# Crystals of space group I-4m2 compared by maximum atomic spin moment and lattice parameter a

The table lists the maximum atomic spin moment and lattice parameter a of 6 crystals of space group I-4m2, calculated with LDA in the unnamed plane-wave code.

| crystal | max. spin moment of an atom (μB) | a (Å) |
|---|---|---|
| Mn2SeO | 2.53 | 3.08 |
| FeO | 2.24 | 3.11 |
| MnO | 3.31 | 3.27 |
| SrVNiAs2 | 0.88 | 3.89 |
| Li2FeNiO4 | 2.13 | 3.92 |
| CaCoNiSn2 | 0.47 | 4.18 |

The maximum atomic spin moment ranges from 0.47 μB for CaCoNiSn2 to 3.31 μB for MnO. The lattice parameter a and the maximum atomic spin moment tend to change in opposite directions: crystals with a larger lattice parameter a mostly have a smaller maximum atomic spin moment.

This does not hold for MnO and Mn2SeO: MnO has the larger lattice parameter a of the two, 3.27 Å compared with 3.08 Å, while its maximum atomic spin moment of 3.31 μB is larger than the 2.53 μB of Mn2SeO. The mean maximum atomic spin moment is 1.16 μB for the 3 crystals that contain nickel and 2.69 μB for all other crystals in the table.